This table lists the density, mean nearest-neighbour distance and minimum direct gap of 9 crystals that contain niobium, which I calculated with PBEsol in VASP 6.6.1. The mean atomic mass follows from the chemical formula alone, so it is not a computed result.

```
crystal             density (g/cm³)  mean nearest-neighbour distance (Å)  mean atomic mass (u)  minimum direct gap (eV)
KLi4NbO5 (P-1)                 3.35                                1.985                  21.8                      4.0
K6TaNbSe8 (R3)                 3.75                                2.739                  71.3                      1.8
Nb2MoO8 (Cmm2)                 4.46                                1.848                  37.3                      1.7
NbAgS3 (R3c)                   5.03                                2.363                  59.4                      0.5
NaNb2CuO6 (R3)                 5.40                                1.959                  36.8                      0.9
SrNb2Sn3O9 (P-3m1)             5.51                                2.091                  51.6                      2.1
NbSbO4 (Pnna)                  5.70                                1.945                  46.4                      2.7
NbTl3Se2S2 (Fmm2)              6.79                                2.600                 116.0                      1.5
Lu3NbO7 (Pnma)                 8.78                                2.063                  66.3                      2.8
```

Crystals with a larger mean nearest-neighbour distance mostly have a higher mean atomic mass as well. This does not hold for KLi4NbO5 and Nb2MoO8: KLi4NbO5 has the larger mean nearest-neighbour distance of the two, 1.985 Å against 1.848 Å, and still the lower mean atomic mass, 21.8 u against 37.3 u. The mean nearest-neighbour distance ranges from 1.848 Å for Nb2MoO8 up to 2.739 Å for K6TaNbSe8.